# A computational survey of volume per atom and density in crystals that contain holmium

This table collects PBE results for the volume per atom and density of 13 crystals that contain holmium. I performed the calculations with VASP. Note on the mass column: these values follow from the formulas and were not computed.

| crystal | structure | mean atomic mass (u) | volume per atom (Å³) | density (g/cm³) |
|---|---|---|---|---|
| HoTeI | P-6m2 | 139.8 | 31.16 | 7.5 |
| Ba2Ho3Te | Fmmm | 149.5 | 47.93 | 5.2 |
| Ho2O | Cmcm | 115.3 | 26.26 | 7.3 |
| HoSiI4 | P4/mmm | 116.8 | 74.15 | 2.6 |
| HoAuF4 | F222 | 73.0 | 16.74 | 7.2 |
| HoAuF4 | I4/mmm | 73.0 | 16.26 | 7.5 |
| HoNbSe3 | P4/mmm | 98.9 | 33.87 | 4.9 |
| HoMoN2 | P4/mmm | 72.2 | 12.77 | 9.4 |
| HoAuF4 | R3m | 73.0 | 15.52 | 7.8 |
| HoNb2As3 | P4mm | 95.9 | 24.14 | 6.6 |
| HoAlTe3 | Amm2 | 114.9 | 39.15 | 4.9 |
| Ho4Ti | P-62m | 141.5 | 35.87 | 6.6 |
| HoMoN2 | P-3m1 | 72.2 | 12.04 | 10.0 |

Crystals with a higher density tend to have a smaller volume per atom. An exception is found for HoTeI and HoAuF4 (F222): the density of HoTeI is higher (7.5 g/cm³ against 7.2 g/cm³), yet its volume per atom is larger (31.16 Å³ against 16.74 Å³). The density follows from the mean atomic mass and the volume per atom: dividing the former, in u, by the latter, in Å³, and multiplying by 1.6605 yields g/cm³. HoSiI4 shows the largest volume per atom in the table, 74.15 Å³, while HoMoN2 (P-3m1) shows the smallest, 12.04 Å³.